Calculated mean nearest-neighbour distance and work function of films that contain tungsten

This table lists 13 films that contain tungsten together with their mean nearest-neighbour distance and work function, each computed with r2SCAN as implemented in the unnamed code.

\begin{tabular}{lrrrr}
\hline
crystal & crystal structure & film & mean nearest-neighbour distance (Å) & work function (eV) \\
\hline
In3W2(110) & – & 13 Å, W at the surface & 2.86 & 5.17 \\
TiWO4(010) & Cmmm & 6.9 Å & 1.92 & 5.11 \\
WP2(010) & Cmc2\_1 & 5.6 Å & 2.30 & 5.05 \\
Ta10CuRuW8(110) & – & 9 Å, Cu at the surface & 2.70 & 4.83 \\
CoRe2W(10-10) & – & 9 Å, W at the surface & 2.59 & 4.48 \\
WSiGe(0001) & P3\_212 & 11.1 Å & 2.51 & 4.35 \\
TiWPC(11-20) & R3m & 6.3 Å & 2.17 & 4.25 \\
TaNbW(001) & – & 10 Å, Ta at the surface & 2.73 & 4.10 \\
NbW5Mo3(100) & – & 10 Å, Mo at the surface & 2.65 & 4.03 \\
TaW(100) & Cmmm & 11.2 Å & 2.70 & 3.99 \\
Zr3TiRuW2Si2(010) & – & 12 Å, Ti at the surface & 2.57 & 3.67 \\
Zr3RuW2Si2C(010) & – & 12 Å, C at the surface & 2.40 & 3.53 \\
Nb2W(001) & I4/mmm & 4.9 Å & 2.71 & 3.51 \\
\hline
\end{tabular}

For the crystals listed, knowledge of the work function gives little indication of the mean nearest-neighbour distance.